### Maximum gap near the Fermi level and defect formation energy of aluminium vacancies

The following table collects the maximum gap near the Fermi level and defect formation energy for 17 aluminium vacancies. Every entry comes from a calculation with r2SCAN in the unnamed code.

| crystal | crystal structure | defect | max. gap near the Fermi level (eV) | defect formation energy (eV) |
|---|---|---|---|---|
| LiAlO2 | P4_12_12 | Al vacancy, cell of 31 atoms | 4.3 | 13.5 |
| YAlO3 | Pnma | Al vacancy, cell of 39 atoms | 5.8 | 13.2 |
| Al2Ga2SnO8 | C2/m | Al vacancy, cell of 38 atoms | 2.6 | 13.1 |
| AlGaO3 | R3c | Al vacancy, cell of 39 atoms | 3.9 | 13.0 |
| Na3LiAl4O8 | C2 | Al vacancy (site 1 of 3), cell of 31 atoms | 3.6 | 13.0 |
| ScAlO3 | R3c | Al vacancy, cell of 39 atoms | 4.2 | 12.9 |
| Al2O3 | R-3c | Al vacancy, cell of 39 atoms | 6.2 | 12.8 |
| MgAl2O4 | spinel | Al vacancy, cell of 27 atoms | 4.7 | 12.8 |
| ZnAl3GaCdO8 | R3m | Al vacancy, cell of 27 atoms | 2.6 | 12.1 |
| GaAlN2 | P3m1 | Al vacancy (site 1 of 3), cell of 47 atoms | 1.2 | 9.1 |
| ScAlN2 | C2/m | Al vacancy (site 2 of 2), cell of 23 atoms | 1.4 | 8.2 |
| MnAl2O4 | spinel | Al vacancy, cell of 27 atoms | 2.4 | 8.1 |
| MgAl2H8 | – | Al vacancy, sheet, cell of 43 atoms | 2.5 | 6.7 |
| Al6GaP7 | Cm | Al vacancy (site 5 of 6), cell of 41 atoms | 1.1 | 5.4 |
| Al6Sb3AsP2 | Pmm2 | Al vacancy (site 1 of 6), cell of 23 atoms | 1.0 | 4.7 |
| Al2Ga4As5N | Pm | Al vacancy (next to 1 N), cell of 23 atoms | 0.2 | 3.7 |
| SrAlGeH | P3m1 | Al vacancy, cell of 35 atoms | 0.9 | 3.2 |

The maximum gap near the Fermi level ranges from 0.2 eV for the Al vacancy in Al2Ga4As5N up to 6.2 eV for the Al vacancy in Al2O3. As a rule, maximum gap near the Fermi level and defect formation energy move together in this table. A larger maximum gap near the Fermi level tends to come with a higher defect formation energy, though not in every case. An exception appears with the Al vacancy in Al2O3 and the Al vacancy in Al2Ga2SnO8. Although the Al vacancy in Al2O3 has the larger maximum gap near the Fermi level (6.2 eV against 2.6 eV), its defect formation energy of 12.8 eV is lower than the 13.1 eV of the Al vacancy in Al2Ga2SnO8. These are neutral defects, and the energies count atoms as exchanged with the pure elements.